Here we look at 6 crystals that contain cobalt. Their Poisson's ratio and maximum zone-centre phonon frequency without LO shift were calculated with LDA, using the unnamed code, and are given in the table. Unlike the other columns, the mean atomic mass is taken from the formula and not from the calculations.

```
crystal,structure,Poisson's ratio,mean atomic mass (u),"max. phonon at Γ, no LO shift (cm⁻¹)"
CoPt7,Fm-3m,0.356,178.1,217.32
MnCoRhGe,F-43m,0.350,72.4,258.62
LaCo2Ge,R-3m,0.335,82.4,288.36
CoNiPd2Ge4,Pm,0.330,77.6,288.65
CaCoNiSi2,I-4m2,0.279,42.8,387.76
Al2CoCu,Cmmm,0.273,44.1,424.66
```

Of all the crystals in the table, CoPt7 has the highest Poisson's ratio (0.356) and Al2CoCu the lowest (0.273). For these crystals, the ranking by Poisson's ratio is the ranking by maximum zone-centre phonon frequency without LO shift turned upside down, all the way through. On average, the Poisson's ratio is 0.338 for the 3 crystals that contain germanium and 0.303 for the rest.